## Distance to the site's neighbours, density of states near the Fermi level and change in volume per atom in a set of point defects in crystals that contain oxygen

The values in the following table are distance to the site's neighbours, density of states near the Fermi level and change in volume per atom for 13 point defects in crystals that contain oxygen, all computed with r2SCAN in VASP.

| crystal | crystal structure | defect | mean distance to neighbours (Å) | DOS within 0.4 eV of the Fermi level (states/eV per atom) | change in volume (%) |
|---|---|---|---|---|---|
| NbVO4 | P-42_1m | 6.25% H | 2.1132 | 0.214 | 0.6 |
| CsO2 | I4/mmm | Ba-doped, cell of 24 atoms | 2.8025 | 1.354 | -4.6 |
| NbO | Pm-3m | 16.7% W | 2.0722 | 0.456 | -1.1 |
| SrRuO3 | I4/mcm | 4.17% N | 1.7818 | 0.270 | 0.0 |
| Sr2HfCrO6 | Fm-3m | Sb-doped, cell of 40 atoms | 1.9450 | 0.233 | 2.3 |
| TiNbPb2O6 | Pmm2 | 16.7% N | 2.2814 | 0.000 | 6.9 |
| ReW3O12 | P4/mmm | H-doped, cell of 32 atoms | 1.9211 | 0.151 | -0.4 |
| CaRhO3 | Cmcm | 8.33% N | 1.7983 | 0.354 | -0.1 |
| Ba2ZrTaO6 | P4/mmm | Sr-doped, cell of 30 atoms | 2.9040 | 0.192 | -0.7 |
| Zr3O | R-3c | B-doped, cell of 32 atoms | 2.3348 | 0.615 | 1.4 |
| Na5In3O4 | Pmm2 | 16.7% Pb | 2.5314 | 0.097 | 3.1 |
| CsRbSb2O6 | Fm-3m | Sr-doped, cell of 40 atoms | 2.7877 | 0.030 | 0.6 |
| KNb4O5F | P4/mmm | 10% B | 2.1221 | 0.297 | 1.8 |

In this table I see no clear relation between distance to the site's neighbours and density of states near the Fermi level. Sr-doped Ba2ZrTaO6 has the largest distance to the site's neighbours here, at 2.9040 Å, and SrRuO3 with 4.17% N the smallest, at 1.7818 Å.